**Maximum gap near the Fermi level, distance to the site's neighbours and change in volume per atom of point defects in crystals that contain oxygen**

Here we look at 7 point defects in crystals that contain oxygen. Their maximum gap near the Fermi level, distance to the site's neighbours and change in volume per atom, given in the table, come from calculations with PBE carried out in Quantum ESPRESSO.

| crystal | crystal structure | defect | max. gap near the Fermi level (eV) | mean distance to neighbours (Å) | change in volume (%) |
|---|---|---|---|---|---|
| Nb2O5 | C2/c | P-doped, cell of 28 atoms | 1.03 | 1.6654 | 4.028 |
| MgZn2CdO4 | R3m | 6.25% N, +0.75% biaxial strain in the (0001) plane | 0.29 | 1.9877 | -0.114 |
| ZnAl4CdO8 | F-43m | 25% Ge | 1.73 | 2.0929 | 5.260 |
| MgGeO3 | C2/c | 25% Li | 2.36 | 2.1417 | -0.050 |
| MgZnO2 | P-6m2 | F-doped, cell of 32 atoms | 1.14 | 2.2104 | 2.064 |
| SrZrO3 | Pnma | 8.33% F | 3.89 | 2.2575 | 1.322 |
| ZrHfO4 | P-4m2 | 25% Y | 4.42 | 2.2763 | 1.959 |

The distance to the site's neighbours and the maximum gap near the Fermi level tend to rise together: where the distance to the site's neighbours is larger, the maximum gap near the Fermi level is usually larger too. A case that runs against it is MgZn2CdO4 with 6.25% N, whose distance to the site's neighbours of 1.9877 Å exceeds the 1.6654 Å of P-doped Nb2O5, while its maximum gap near the Fermi level of 0.29 eV is smaller than the value for P-doped Nb2O5, 1.03 eV.